On the density of states near the Fermi level and Fermi velocity of crystals of space group I4mm

Calculations with PBE in VASP gave the density of states near the Fermi level and Fermi velocity listed here for 7 crystals of space group I4mm. The geometries used here came from an earlier relaxation with PBEsol. The mean atomic mass was not a calculated result but followed from the formula.

```
crystal  mean atomic mass (u)  DOS within 0.2 eV of the Fermi level (states/eV per atom)  mean Fermi velocity (×10⁵ m/s)
TaWMo                   153.6                                                      0.377                            8.23
AlNiCu                   49.7                                                      0.442                            6.67
ZrHfCu                  111.1                                                      0.536                            4.07
ZrTaCu                  111.9                                                      0.943                            3.25
CoNiCu                   60.4                                                      0.884                            3.22
CrAlMo                   58.3                                                      0.881                            2.80
MnFeCo                   56.6                                                      1.159                            2.78
```

For Fermi velocity, the extremes were TaWMo at 8.23 ×10⁵ m/s and MnFeCo at 2.78 ×10⁵ m/s. As a tendency, crystals with a higher density of states near the Fermi level showed a lower Fermi velocity. This did not hold for ZrTaCu and CrAlMo. ZrTaCu had a higher density of states near the Fermi level (0.943 states/eV per atom, against 0.881 states/eV per atom for CrAlMo), and yet its Fermi velocity was higher: 3.25 ×10⁵ m/s against 2.80 ×10⁵ m/s.